Calculated maximum gap near the Fermi level and distance to the site's neighbours for gallium-doped crystals

The table below lists 6 gallium-doped crystals. For each crystal it gives the maximum gap near the Fermi level and distance to the site's neighbours. All values were calculated with PBE in the unnamed code.

```
crystal      crystal structure                             defect  max. gap near the Fermi level (eV)  mean distance to neighbours (Å)
MgZn2O3                 Cmc2_1         Ga-doped, cell of 24 atoms                                 1.4                            1.919
Al3InO6                     R3         Ga-doped, cell of 40 atoms                                 3.4                            2.018
Mg4ZnO5                   R-3m         Ga-doped, cell of 40 atoms                                 2.8                            2.167
Sn3Se2S4                     –  Ga-doped, sheet, cell of 36 atoms                                 1.2                            2.565
Zn4Cd2Te3S3                 Cm         Ga-doped, cell of 36 atoms                                 0.5                            2.571
Cd2TeSe                  P-4m2         Ga-doped, cell of 32 atoms                                 0.2                            2.686
```

Now compare the distance to the site's neighbours with the maximum gap near the Fermi level. Crystals with a larger distance to the site's neighbours mostly have a smaller maximum gap near the Fermi level. This is a tendency, not a strict rule. The trend has exceptions, and Ga-doped Al3InO6 and Ga-doped MgZn2O3 are one example. Ga-doped Al3InO6 has a larger distance to the site's neighbours than Ga-doped MgZn2O3 (2.018 Å versus 1.919 Å). Still, the maximum gap near the Fermi level of Ga-doped Al3InO6 is larger (3.4 eV versus 1.4 eV). Let us compare averages. The 3 crystals that contain oxygen have a mean distance to the site's neighbours of 2.035 Å. The rest have a mean distance to the site's neighbours of 2.607 Å. Let us start with the distance to the site's neighbours. Ga-doped Cd2TeSe has the largest distance to the site's neighbours in the table, at 2.686 Å. Ga-doped MgZn2O3 has the smallest, at 1.919 Å.